Shear modulus, volume per atom and transverse speed of sound of crystals of three elements

For this table I ran MACE 0.3.16 with MACE-MPA-0 on 15 crystals of three elements and took their shear modulus, volume per atom and transverse speed of sound from the output.

| crystal | shear modulus (GPa) | volume per atom (Å³) | transverse speed of sound (km/s) |
|---|---|---|---|
| CrFeB8 (P2/m) | 201.2 | 7.293 | 6.7 |
| ScNbO4 (P2_1/c) | 92.4 | 11.264 | 4.3 |
| HfSi4C5 (I-4) | 82.2 | 11.604 | 4.0 |
| Zr3V2N5 (Immm) | 109.0 | 11.069 | 4.0 |
| VMn2Al (Heusler) | 86.6 | 12.167 | 3.7 |
| TiWC (P3m1) | 110.9 | 12.385 | 3.2 |
| Si4GeSn (Cm) | 27.6 | 24.739 | 2.8 |
| TiTaW2 (P4mm) | 73.8 | 16.758 | 2.2 |
| Al4CuAu (Cccm) | 30.7 | 16.304 | 2.2 |
| In2AsP (P4/nmm) | 30.1 | 22.251 | 2.2 |
| GaIn3As4 (Pmm2) | 22.4 | 28.232 | 2.1 |
| ScNiPt4 (Cmmm) | 56.7 | 16.816 | 2.0 |
| LuZrHf2 (P-6m2) | 40.9 | 24.080 | 2.0 |
| MnPb2S3 (C2/m) | 18.3 | 23.559 | 1.7 |
| Hg3Te2Se (P3m1) | 14.1 | 35.099 | 1.4 |

The shear modulus ranges from 14.1 GPa for Hg3Te2Se up to 201.2 GPa for CrFeB8. As far as I can see, volume per atom tends to drop as shear modulus rises in this set.

One case that goes against this is TiWC and ScNbO4: TiWC has the higher shear modulus of the two (110.9 GPa against 92.4 GPa), yet its volume per atom of 12.385 Å³ is larger than the 11.264 Å³ of ScNbO4. The same happens with Si4GeSn and MnPb2S3. The shear modulus is 27.6 GPa for Si4GeSn and 18.3 GPa for MnPb2S3, so the shear modulus of Si4GeSn is higher, and still the volume per atom of Si4GeSn (24.739 Å³) is larger than that of MnPb2S3 (23.559 Å³).